For 14 crystals that contain magnesium, the density, volume per atom and formation energy were obtained from MACE-MPA-0 calculations carried out in MACE, and the results are compiled below.

```
crystal        structure  density (g/cm³)  volume per atom (Å³)  formation energy (eV/atom)
MgSnPb4Te6         P-3m1            7.177                  33.5                     -0.4695
MgZnCd2Te2Se2         P1            4.907                  30.8                     -0.6885
CaMg3Se4              Cm            3.053                  29.2                     -1.3753
CaNdMg4            F-43m            2.788                  28.0                     -0.0918
La2MgCu           P4/mmm            5.543                  27.4                     -0.1213
KMg2InS4           I-42m            2.650                  25.9                     -1.0978
Mg4BeSe5             I-4            3.332                  25.0                     -1.1434
Mg3Sn3Se2S4         P2/m            4.238                  23.4                     -0.7757
MgZrS3                Cm            3.130                  22.5                     -1.3876
Mg2Zn3S5             R3m            3.140                  21.4                     -1.0449
MgZn3Cd2O6            P1            5.436                  13.8                     -1.6031
MgBi2O6         P4_2/mnm            7.429                  13.4                     -1.4171
Mg4SiSnO8            I-4            3.414                  12.9                     -2.5811
Mg5CdO6               R3            3.564                  12.8                     -2.4815
```

With -0.0918 eV/atom, the formation energy of CaNdMg4 is the highest in the set. The lowest formation energy, -2.5811 eV/atom, is calculated for Mg4SiSnO8. In most cases, the formation energy is higher where the volume per atom is larger.

An exception is provided by CaMg3Se4 and Mg3Sn3Se2S4: CaMg3Se4 has the larger volume per atom (29.2 Å³ against 23.4 Å³), yet its formation energy is lower (-1.3753 eV/atom against -0.7757 eV/atom). A mean formation energy of -2.0207 eV/atom is found for the 4 crystals that contain oxygen, and of -0.8196 eV/atom for the others.